We calculated the formation energy, density and lattice parameter a of 10 crystals of space group P6_3mc that contain phosphorus with PBE+D3(BJ), using VASP, and the results are collected in the following table. The mean atomic mass is not a calculated quantity but follows directly from the chemical formula.

| crystal | mean atomic mass (u) | formation energy (eV/atom) | density (g/cm³) | a (Å) |
|---|---|---|---|---|
| NbPC2 | 36.98 | 0.341 | 5.37 | 3.011 |
| NaCdP | 55.46 | −0.237 | 3.79 | 4.334 |
| NaMgP | 26.09 | −0.454 | 1.83 | 4.258 |
| VPC2 | 26.48 | 0.286 | 4.28 | 2.932 |
| MoPI | 84.61 | −0.143 | 7.07 | 3.335 |
| NaSnP | 57.56 | −0.336 | 3.88 | 3.871 |
| WPI | 113.90 | 0.013 | 9.48 | 3.335 |
| AlGaBP3 | 33.41 | 0.087 | 3.53 | 3.365 |
| TaPC2 | 58.99 | 0.335 | 8.48 | 3.037 |
| MoPBr | 68.94 | −0.311 | 6.27 | 3.209 |

The density ranges from 1.83 g/cm³ for NaMgP to 9.48 g/cm³ for WPI. In general, a higher density is accompanied by a higher mean atomic mass.

Not all crystals follow this pattern. The density is higher for NbPC2 (5.37 g/cm³) than for NaSnP (3.88 g/cm³), whereas the mean atomic mass of NbPC2 (36.98 u) is lower than that of NaSnP (57.56 u). Density equals the mean atomic mass divided by the volume per atom. For NaSnP, the heavier atoms are outweighed by a volume per atom of 24.6 Å³, compared with 11.4 Å³ for NbPC2, and NaSnP is therefore the less dense crystal. The 3 crystals that contain sodium have a mean density of 3.17 g/cm³, compared with 6.35 g/cm³ for the remainder.